The table lists estimated Vickers hardness and density for 14 crystals of four elements, calculated at the PBEsol level with VASP. The formula alone fixes the mean atomic mass, so this column is not a computed result. Some of these crystals exist only on paper. Calculations of this kind leave open whether they can be made.

```
crystal,structure,estimated Vickers hardness (GPa),density (g/cm³),mean atomic mass (u)
AlGaPN,Pmc2_1,10.09,3.9,35.4
AlGaPN,Pmm2,9.70,3.9,35.4
AlB2Sb2As,P3m1,9.27,5.2,61.2
AlGa3P3N,R3m,8.30,4.1,42.9
Ga4SbAs2P,P-42m,6.12,5.2,72.7
AlGa3SbP3,P3m1,5.45,4.2,56.4
Al4Sb2AsP,Cm,5.12,3.8,57.2
Al2In3SbP4,Cm,5.07,4.3,64.4
Al2GaSb2As,Imm2,4.84,4.5,73.7
GaInSbP,R3m,4.71,5.2,84.3
GaIn3SbP3,Pm,4.54,5.0,78.6
GaIn2SbAs2,Cm,4.15,5.6,95.2
Ga3InSb3As,P3m1,4.04,5.6,95.5
AlIn2Sb2As,P3m1,3.59,5.2,95.8
```

Among these crystals, the highest estimated Vickers hardness belongs to AlGaPN (Pmc2_1) and the lowest estimated Vickers hardness to AlIn2Sb2As. In general, the estimated Vickers hardness is lower where the mean atomic mass is higher.

The tendency does not hold for AlB2Sb2As and AlGa3SbP3. With a higher mean atomic mass (61.2 u against 56.4 u), AlB2Sb2As still has a higher estimated Vickers hardness (9.27 GPa against 5.45 GPa). Ga4SbAs2P is also an exception: its mean atomic mass of 72.7 u is higher than the 57.2 u of Al4Sb2AsP, yet its estimated Vickers hardness of 6.12 GPa is higher than that of Al4Sb2AsP (5.12 GPa). Averaged over the 11 crystals that contain antimony, the estimated Vickers hardness is 5.17 GPa, compared with 9.36 GPa for the rest.